Listed are 8 crystals of space group Pmn2_1 that contain germanium together with their band gap and effective electron mass. The values were calculated in VASP 6.6.1 with PBEsol. The mean atomic mass in the table is not a result of the calculations but follows directly from the chemical formula.

| crystal | mean atomic mass (u) | band gap (eV) | electron mass (mₑ) |
|---|---|---|---|
| GePbSeS | 97.7 | 0.31 | 0.14 |
| Sr2Ca2GeSn | 74.5 | 0.32 | 0.20 |
| Sr2Ca2SiGe | 59.4 | 0.37 | 0.19 |
| K3AuSi3Ge | 58.9 | 0.76 | 0.63 |
| GeSnO4 | 42.6 | 0.97 | 0.19 |
| MgGeO2 | 32.2 | 1.02 | 0.64 |
| TiGeO4 | 30.7 | 1.61 | 0.64 |
| MgCdGe2O6 | 37.8 | 1.93 | 0.27 |

With 1.93 eV, MgCdGe2O6 shows the largest band gap of the set, while GePbSeS, with 0.31 eV, shows the smallest. Crystals with a higher mean atomic mass tend, on the whole, to have a smaller band gap.

The tendency does not hold for MgCdGe2O6 and MgGeO2. With a mean atomic mass of 37.8 u, MgCdGe2O6 exceeds MgGeO2 (32.2 u) in this respect, but its band gap of 1.93 eV is larger than that of MgGeO2, which is 1.02 eV. Of the crystals listed, 4 contain oxygen. Their band gap averages 1.38 eV, while the remaining crystals average 0.44 eV.

Band gaps calculated with PBEsol are usually smaller than measured ones.